Computed densities of states near the Fermi level of crystals that contain germanium

Calculated here with r2SCAN+rVV10 in the unnamed code: densities of states near the Fermi level of 10 crystals that contain germanium, one row per crystal. Before these calculations, all crystal structures had been relaxed with PBEsol. Mean atomic mass comes from the chemical formula, not from the calculations.

| crystal | DOS within 0.2 eV of the Fermi level (states/eV per atom) | mean atomic mass (u) |
|---|---|---|
| SiGe3Sn4 (Pm) | 0.01 | 90.10 |
| CoNiRuGe6 (Imm2) | 0.40 | 72.72 |
| CoNiSiGe (P2_1) | 0.42 | 54.59 |
| Pd4Si3Ge (Pm) | 0.26 | 72.82 |
| Ni4Si3Ge (Pm) | 0.26 | 48.96 |
| Ni2Pt2Si3Ge (Pm) | 0.22 | 83.05 |
| Ni2SiGe (P2_1) | 0.33 | 54.53 |
| Ni3PtGe4 (Pm) | 0.31 | 82.71 |
| Co2Pt2Si3Ge (Pm) | 0.20 | 83.11 |
| Pt4Si3Ge (Pm) | 0.22 | 117.15 |

The highest density of states near the Fermi level in the table belongs to CoNiSiGe (0.42 states/eV per atom), the lowest density of states near the Fermi level to SiGe3Sn4 (0.01 states/eV per atom). There is a general tendency for a higher mean atomic mass to come with a lower density of states near the Fermi level.

Not every pair follows the tendency. The mean atomic mass of CoNiRuGe6 is higher than that of Ni4Si3Ge (72.72 u versus 48.96 u), while its density of states near the Fermi level of 0.40 states/eV per atom is higher than the 0.26 states/eV per atom of Ni4Si3Ge. Those that contain nickel, 6 in number, average a density of states near the Fermi level of 0.32 states/eV per atom. For the other crystals the mean is 0.17 states/eV per atom.